Calculated maximum atomic spin moment and density of states near the Fermi level for films with (001) faces

I ran LDA calculations in CP2K for 9 films with (001) faces, and the table gives the resulting maximum atomic spin moment and density of states near the Fermi level. All structures had been relaxed with PBE first, and the calculations here were done on those.

```
crystal	crystal structure	film	max. spin moment of an atom (μB)	DOS within 0.2 eV of the Fermi level (states/eV per atom)
Ti3Se2S(001)	–	9 Å, S at the surface	0.692	1.151
MnCr2Te6(001)	–	8 Å, Cr at the surface	3.526	0.571
MnP(001)	Pnma	5.9 Å	2.743	0.856
MnTe2(001)	–	8 Å, Mn at the surface	3.764	0.417
MnO(001)	rock salt	13.3 Å	4.776	0.331
Fe(001)	bcc	7.1 Å	3.108	0.974
MnB(001)	Pnma	6.2 Å	2.896	0.795
VO2(001)	rutile	5.7 Å	1.251	0.524
MnSi(001)	P2_13	9.1 Å	3.150	0.606
```

Of all the crystals in the table, MnO(001) came out with the largest maximum atomic spin moment, 4.776 μB, while Ti3Se2S(001) came out with the smallest maximum atomic spin moment, 0.692 μB. There was a general tendency for a larger maximum atomic spin moment to go with a lower density of states near the Fermi level. One exception was Fe(001): its maximum atomic spin moment was larger than that of VO2(001) (3.108 μB against 1.251 μB), yet its density of states near the Fermi level was higher (0.974 states/eV per atom against 0.524 states/eV per atom). With almost equal maximum atomic spin moment, 3.108 μB for Fe(001) and 3.150 μB for MnSi(001), the two still differed clearly in density of states near the Fermi level, 0.974 states/eV per atom against 0.606 states/eV per atom. Averaged over the 6 crystals that contain manganese, the maximum atomic spin moment was 3.476 μB. For the others the mean was 1.684 μB.